## Calculated transverse speed of sound, density, shear modulus and maximum zone-centre phonon frequency without LO shift of crystals of space group Pm-3m

For 6 crystals of space group Pm-3m, the transverse speed of sound, density, shear modulus and maximum zone-centre phonon frequency without LO shift were calculated with PBEsol, using CP2K. The values are collected below.

| crystal | transverse speed of sound (km/s) | density (g/cm³) | shear modulus (GPa) | max. phonon at Γ, no LO shift (cm⁻¹) |
|---|---|---|---|---|
| Sr3ZnO | 2.20 | 4.2 | 20.37 | 246 |
| Ca4Te3Se | 2.61 | 4.3 | 29.14 | 191 |
| Ba3GaO | 1.97 | 5.2 | 19.95 | 207 |
| Ba3InO | 1.90 | 5.4 | 19.63 | 192 |
| Ca3ZnO | 3.23 | 3.0 | 31.54 | 302 |
| Ba3ZnO | 1.80 | 5.0 | 16.36 | 196 |

The highest transverse speed of sound in the set belongs to Ca3ZnO at 3.23 km/s, the lowest to Ba3ZnO at 1.80 km/s. Here the shear modulus and the transverse speed of sound give the same ranking, with no crystal out of place.

Taking only the 3 crystals that contain barium, the mean transverse speed of sound comes to 1.89 km/s, against 2.68 km/s for the remaining ones. Replacing one element by the next heavier one of its group lowers the transverse speed of sound each time: Ca3ZnO 3.23 km/s, Sr3ZnO 2.20 km/s, Ba3ZnO 1.80 km/s.